### Calculated electron affinity, ionisation energy and minimum direct gap of films that contain gallium

The calculations used HSE06@PBE in GPAW and cover 9 films that contain gallium. For each, the table gives the electron affinity, ionisation energy and minimum direct gap. Before these calculations, the structures were relaxed with LDA, which is a different method.

```
crystal           crystal structure    film  electron affinity (eV)  ionisation energy (eV)  minimum direct gap (eV)
Ga2AsP(11-20)                   R3m   7.8 Å                     3.8                    5.49                     2.31
GaAl3As4(010)                    Cm   6.0 Å                     4.2                    5.82                     1.63
Al2GaP3(11-20)                 P3m1   3.8 Å                     3.5                    6.36                     3.06
Ga2InAs3(100)                  Imm2   8.1 Å                     3.6                    5.26                     1.76
GaAlP2(100)                   P-4m2   5.8 Å                     4.9                    6.00                     1.34
GaInO3(10-10)              P6_3/mmc   5.7 Å                     4.5                    7.58                     3.06
Ga3AlN4(010)                     Cm   4.7 Å                     3.5                    6.30                     2.76
GaTlSe2(100)                 I4/mcm  15.6 Å                     4.8                    5.78                     0.96
AlGaInAs3(11-20)               P3m1   6.1 Å                     4.6                    5.47                     1.22
```

The electron affinity mostly decreases as the minimum direct gap increases, so a larger minimum direct gap usually means a smaller electron affinity. A departure from this pattern appears for GaInO3(10-10) and Ga2InAs3(100). The minimum direct gap is larger for GaInO3(10-10) (3.06 eV) than for Ga2InAs3(100) (1.76 eV), yet the electron affinity is larger for GaInO3(10-10) (4.5 eV) than for Ga2InAs3(100) (3.6 eV).